## Crystals of space group Cmm2: density and volume per atom

We report here the density and volume per atom of 11 crystals of space group Cmm2, as calculated at the PBE level in VASP 6.6.1. Mean atomic masses were computed from the chemical formulae and do not depend on the calculations.

| crystal | density (g/cm³) | volume per atom (Å³) | mean atomic mass (u) |
|---|---|---|---|
| In3Sb2As | 6.51 | 28.2 | 110.5 |
| Ge | 6.10 | 19.8 | 72.6 |
| Ga2Ge2O3 | 5.42 | 14.6 | 47.5 |
| SiC | 3.17 | 10.5 | 20.0 |
| Si6Ge | 3.13 | 18.3 | 34.4 |
| Ga2SeS3 | 2.94 | 29.6 | 52.4 |
| Si7P | 2.37 | 19.9 | 28.4 |
| Si | 2.28 | 20.5 | 28.1 |
| Li3MgCl3 | 1.79 | 20.1 | 21.6 |
| ZrH6 | 1.72 | 13.4 | 13.9 |
| KH3 | 1.20 | 14.6 | 10.5 |

A higher mean atomic mass is, on the whole, accompanied by a higher density. This tendency is not without exceptions. Si7P has a higher mean atomic mass than SiC (28.4 u against 20.0 u), yet its density is lower (2.37 g/cm³ against 3.17 g/cm³). The lower density of Si7P compared with SiC, despite its heavier atoms, is explained by its volume per atom: 19.9 Å³ as opposed to 10.5 Å³. Values of the density range from 1.20 g/cm³ for KH3 to 6.51 g/cm³ for In3Sb2As. The mean density is 4.88 g/cm³ for the 3 crystals that contain germanium and 2.75 g/cm³ for those that do not. Calculations with PBE typically overestimate volumes by a small amount and therefore underestimate densities slightly.